This table gives mean nearest-neighbour distance and surface energy for 7 films with (111) faces that contain palladium. Calculations done in UPET 0.3.1 at the PET-OMat-S level.

| crystal | crystal structure | film | mean nearest-neighbour distance (Å) | surface energy (J/m²) |
|---|---|---|---|---|
| PdSb2(111) | Pa-3 | 11.2 Å | 2.71 | 0.7 |
| Pd(111) | fcc | 15.9 Å | 2.78 | 1.3 |
| CoPd3(111) | Cu3Au type | 4.5 Å | 2.58 | 1.4 |
| ScPd3(111) | Cu3Au type | 6.8 Å | 2.78 | 1.4 |
| Fe3Pd(111) | Cu3Au type | 8.6 Å | 2.56 | 1.9 |
| Ag3Pd(111) | Cu3Au type | 4.7 Å | 2.80 | 0.9 |
| FePd3(111) | Cu3Au type | 9.0 Å | 2.65 | 1.4 |

- Fe3Pd(111) has the highest surface energy in the table, 1.9 J/m². PdSb2(111) has the lowest, 0.7 J/m².
- Crystals with a higher surface energy mostly have a smaller mean nearest-neighbour distance. Not without exceptions.
- Not all pairs follow. For Pd(111), surface energy is 1.3 J/m² and mean nearest-neighbour distance is 2.78 Å. For PdSb2(111), surface energy is 0.7 J/m² and mean nearest-neighbour distance is 2.71 Å. So the higher surface energy comes with the larger mean nearest-neighbour distance here.